Minimum direct gap and effective hole mass computed for crystals that contain tungsten

The minimum direct gap and effective hole mass given here for 11 crystals that contain tungsten are results of r2SCAN+D3(BJ) calculations carried out with VASP 6.6.1.

| crystal | minimum direct gap (eV) | hole mass (mₑ) |
|---|---|---|
| W2SeS3 (Cm) | 1.74 | 0.7 |
| W2Te2SeS (P3m1) | 1.18 | 0.8 |
| WMo3S8 (Cm) | 1.64 | 0.7 |
| W2Mo2Te5S3 (Pm) | 0.94 | 1.8 |
| WMo2Se3S3 (Cm) | 1.53 | 0.8 |
| W4TeSe4S3 (Cm) | 1.30 | 0.8 |
| WMo3S8 (Pmm2) | 1.66 | 0.7 |
| WMo3S8 (Imm2) | 1.66 | 0.7 |
| WMoSe3S (P2_1/m) | 1.45 | 0.9 |
| W4Se7S (Cm) | 1.56 | 0.8 |
| WS2 (P6_3/mmc) | 1.90 | 0.6 |

Among the crystals listed, the minimum direct gap is largest for WS2 at 1.90 eV and smallest for W2Mo2Te5S3 at 0.94 eV. The effective hole mass mostly decreases as the minimum direct gap increases.

This does not hold for WMoSe3S and W2Te2SeS. The minimum direct gap of WMoSe3S is larger, 1.45 eV against 1.18 eV, while its effective hole mass is larger, 0.9 mₑ against 0.8 mₑ. Crystals that contain tellurium, 3 in number, have a mean minimum direct gap of 1.14 eV. For the others the mean is 1.64 eV.